Table of mean nearest-neighbour distance and minimum direct gap: sheets that contain tellurium

This table holds the mean nearest-neighbour distance and minimum direct gap of 13 sheets that contain tellurium, calculated with rev-vdW-DF2 in VASP.

```
crystal                                form  mean nearest-neighbour distance (Å)  minimum direct gap (eV)
Ge2TeSe                            4 layers                               2.6847                      0.3
Ga2TeS                             2 layers                               2.4857                      0.3
BiSb3Te3Se3                        2 layers                               2.9136                      0.4
Bi3SbTeSe3S2                       2 layers                               2.8509                      0.4
PbSb2Te4      parallel, Te over a deeper Te                               3.1016                      0.4
BiSb3Te2Se4                        3 layers                               2.8773                      0.4
Sc4Te5Se                       single layer                               2.8004                      0.5
SnSb2Te4            turned 180°, Te over Te                               3.0735                      0.7
W3TeSe2S3                          2 layers                               2.4845                      0.7
Ga4TeSeS2                          2 layers                               2.4474                      0.8
Ga2TeSe          parallel, Te over a hollow                               2.5220                      0.9
WTeSe         turned 180°, Se over a hollow                               2.6155                      0.9
Sb6Te7Se2                      single layer                               2.9373                      0.9
```

In this set, knowing the mean nearest-neighbour distance of a crystal tells me little about its minimum direct gap. PbSb2Te4 has the largest mean nearest-neighbour distance in the table, 3.1016 Å, and Ga4TeSeS2 has the smallest mean nearest-neighbour distance, 2.4474 Å. The mean nearest-neighbour distance is almost equal for Ga2TeS and W3TeSe2S3, 2.4857 Å against 2.4845 Å, yet the minimum direct gap differs clearly, 0.3 eV against 0.7 eV.